### Calculated Sommerfeld coefficient, maximum lasting d-shell moment and quasiparticle mass enhancement of crystals with the Heusler structure

Below are Sommerfeld coefficient, maximum lasting d-shell moment and quasiparticle mass enhancement for 11 crystals with the Heusler structure. These are calculated values, obtained with PBEsol+DMFT in w2dynamics 1.1.5 on the bands of Quantum ESPRESSO 7.5. The geometries used here come from a prior r2SCAN relaxation. The calculations assume a paramagnet at 600 K. The atomic mass column is taken from the formula. It was not calculated.

```
crystal  Sommerfeld coefficient γ (mJ/(K²·mol of atoms))  max. lasting moment of a d shell (μB)  mass enhancement  mean atomic mass (u)
NbAlCo2                                              6.8                                  0.571              2.07                  59.4
TiCo2Ge                                              6.3                                  0.491              1.88                  59.6
TiTaW2                                               2.8                                  0.141              1.04                 149.1
AlGaRu2                                              2.5                                  0.150              1.22                  74.7
Al2CoIr                                              1.6                                  0.246              1.43                  76.3
AlGaNi2                                              1.0                                  0.043              1.17                  53.5
Al2RhIr                                              0.9                                  0.042              1.05                  87.3
CuPd2Sn                                              0.8                                  0.000              1.01                  98.8
AlCuPd2                                              0.8                                  0.019              1.01                  75.8
LiPd2Sn                                              0.8                                  0.004              1.01                  84.6
TaInRu2                                              0.2                                  0.056              1.15                 124.5
```

- Splitting the table, the 3 crystals that contain cobalt average 1.79 in quasiparticle mass enhancement. The others average 1.08.
- In most cases, the crystal with the larger quasiparticle mass enhancement also has the larger maximum lasting d-shell moment.
- An exception: AlGaNi2 has a larger quasiparticle mass enhancement than TiTaW2 (1.17 against 1.04), yet its maximum lasting d-shell moment of 0.043 μB is smaller than the 0.141 μB of TiTaW2.